Table: defect formation energy and maximum shift of a host atom of copper interstitials in crystals that contain oxygen

Calculations with MACE-MPA-0 in MACE gave the defect formation energy and maximum shift of a host atom listed here. The table holds 18 copper interstitials in crystals that contain oxygen.

| crystal | crystal structure | defect | defect formation energy (eV) | max. shift of a host atom (Å) |
|---|---|---|---|---|
| CaSbAsO6 | P312 | Cu interstitial, cell of 28 atoms | 2.29 | 0.16 |
| Si2P2O | Cmc2_1 | Cu interstitial, cell of 31 atoms | 0.26 | 0.16 |
| GeO2 | P3_121 | Cu interstitial, cell of 28 atoms | 1.56 | 0.17 |
| MgO | wurtzite | Cu interstitial, cell of 37 atoms | 3.84 | 0.18 |
| ZrHfGe2O8 | I-4 | Cu interstitial, cell of 25 atoms | 4.15 | 0.21 |
| AlPO4 | I-4 | Cu interstitial, −1.5% biaxial strain in the (001) plane, cell of 49 atoms | 2.10 | 0.21 |
| ScInO3 | R3c | Cu interstitial, cell of 41 atoms | 2.89 | 0.31 |
| Mg2TiGeO6 | R3 | Cu interstitial, cell of 41 atoms | 3.10 | 0.33 |
| ZrHf3O8 | I-42m | Cu interstitial, cell of 25 atoms | 4.38 | 0.36 |
| In2Ge2O7 | Fd-3m | Cu interstitial, cell of 45 atoms | 3.60 | 0.39 |
| Ba2ZrSnO6 | P4/mmm | Cu interstitial, cell of 31 atoms | 3.47 | 0.48 |
| Ba2ZrTiO6 | P4mm | Cu interstitial, cell of 31 atoms | 3.98 | 0.50 |
| Ba2HfO4 | I4/mmm | Cu interstitial, cell of 36 atoms | 3.00 | 0.55 |
| Ba2ScTaO6 | Amm2 | Cu interstitial, cell of 31 atoms | 4.35 | 0.57 |
| ScGaO3 | Cm | Cu interstitial, cell of 31 atoms | 3.11 | 0.78 |
| HfZn2SnO6 | R3 | Cu interstitial, cell of 41 atoms | 3.06 | 0.81 |
| CdO | Imm2 | Cu interstitial, −1% biaxial strain in the (110) plane, cell of 33 atoms | 1.09 | 0.88 |
| Sc2GaInO6 | P-3m1 | Cu interstitial, cell of 31 atoms | 1.44 | 1.25 |

Is defect formation energy related to maximum shift of a host atom in this table? Not in any clear way. The Cu interstitial in ZrHf3O8 has the highest defect formation energy, at 4.38 eV. The Cu interstitial in Si2P2O has the lowest, at 0.26 eV. We treat neutral defects only. Atoms are exchanged with the pure elements.